## Table of static permittivity and volume per atom for crystals of three elements

Here are 14 crystals of three elements with their static permittivity and volume per atom. The values were calculated with r2SCAN, using the unnamed plane-wave code.

```
crystal   structure  static relative permittivity  volume per atom (Å³)
SiCN2        Pmn2_1                           7.8                  8.93
HfSi3O8        C222                          17.1                  9.83
HfSnO4       P4/mmm                          26.5                 10.85
ZnSnO3          R-3                          13.8                 11.40
CdCO3          R-3c                           9.8                 11.50
Al3InN4          Cm                           9.1                 11.62
TaBiO4         P2/c                          49.0                 13.33
ZrSn3C4       P-43m                          15.1                 16.26
BaSr2O3        Cmcm                          16.7                 18.11
Zn4SeS3       P-43m                           8.8                 20.32
Al2GaP3        P3m1                          10.1                 20.46
Mg4Se3S       P-6m2                          16.8                 23.74
MgCdS2           Cm                           7.5                 23.97
Na3NbSe4      I-43m                          14.0                 25.94
```

In this table the static permittivity and the volume per atom show no clear relation to each other.